Surface energy, band gap and electron affinity in films with (100) faces that contain oxygen

Below are 10 films with (100) faces that contain oxygen. For each, the surface energy, band gap and electron affinity are given. The values come from r2SCAN calculations in the unnamed code.

| crystal | crystal structure | film | surface energy (J/m²) | band gap (eV) | electron affinity (eV) |
|---|---|---|---|---|---|
| SnO2(100) | rutile | 7.2 Å | 1.46 | 2.17 | 6.115 |
| HfSnO4(100) | Cmmm | 13.6 Å | 1.17 | 2.05 | 5.726 |
| Na3BiO4(100) | I-42m | 10.5 Å | 0.78 | 1.30 | 4.808 |
| MgZn4O5(100) | C2/m | 17.4 Å | 2.24 | 0.17 | 4.693 |
| NbGaO4(100) | I-4m2 | 5.7 Å | 0.90 | 2.26 | 4.484 |
| ScHfTaO6(100) | P4_2nm | 9.6 Å | 1.34 | 4.16 | 3.926 |
| YNbO4(100) | P2_1 | 10.2 Å | 1.10 | 3.25 | 3.804 |
| AlGaO3(100) | C2/m | 11.9 Å | 0.63 | 4.09 | 3.336 |
| SrO2(100) | Cmcm | 5.2 Å | 0.43 | 3.00 | 1.187 |
| Li2MgZrO4(100) | I-4m2 | 8.4 Å | 1.00 | 4.36 | 1.165 |

The electron affinity and the band gap tend to move in opposite directions. A larger electron affinity usually comes with a smaller band gap. Not every pair fits. For SnO2(100) the electron affinity is 6.115 eV and the band gap is 2.17 eV. For MgZn4O5(100) they are 4.693 eV and 0.17 eV. The band gap of SnO2(100) is larger, although its electron affinity is larger. Likewise, the electron affinity of ScHfTaO6(100), 3.926 eV, is larger than that of SrO2(100), 1.187 eV. The band gap of ScHfTaO6(100) is larger, however: 4.16 eV compared with 3.00 eV.